# Densities of states near the Fermi level of crystals of space group P3m1 that contain nitrogen

For 11 crystals of space group P3m1 that contain nitrogen we have calculated the densities of states near the Fermi level with rev-vdW-DF2, and the runs were done in VASP. The results are tabulated below. The column of mean atomic mass comes from the chemical formula, not from the calculations.

| crystal | mean atomic mass (u) | DOS within 0.2 eV of the Fermi level (states/eV per atom) |
|---|---|---|
| GaInB2N4 | 32.77 | 0.566 |
| MnSnN2 | 50.42 | 0.442 |
| InBSbN | 65.35 | 0.311 |
| AlGaB2N4 | 21.79 | 0.170 |
| Al2In2SbN3 | 55.92 | 0.149 |
| InB3As2N2 | 40.64 | 0.149 |
| Al2Ga2AsN3 | 38.79 | 0.140 |
| SiSnSbN | 70.64 | 0.126 |
| Al2In2AsN3 | 50.07 | 0.100 |
| Ga2PN | 46.11 | 0.086 |
| AlInB2N4 | 27.43 | 0.063 |

Mean atomic mass and density of states near the Fermi level do not appear to be connected in any clear way across these crystals. The 5 crystals that contain aluminium have a mean density of states near the Fermi level of 0.124 states/eV per atom, against 0.280 states/eV per atom for the others.

Although the mean atomic mass of MnSnN2 (50.42 u) is close to that of Al2In2AsN3 (50.07 u), the density of states near the Fermi level is quite different, 0.442 states/eV per atom for MnSnN2 and 0.100 states/eV per atom for Al2In2AsN3. Density of states near the Fermi level runs from 0.063 states/eV per atom for AlInB2N4 up to 0.566 states/eV per atom for GaInB2N4.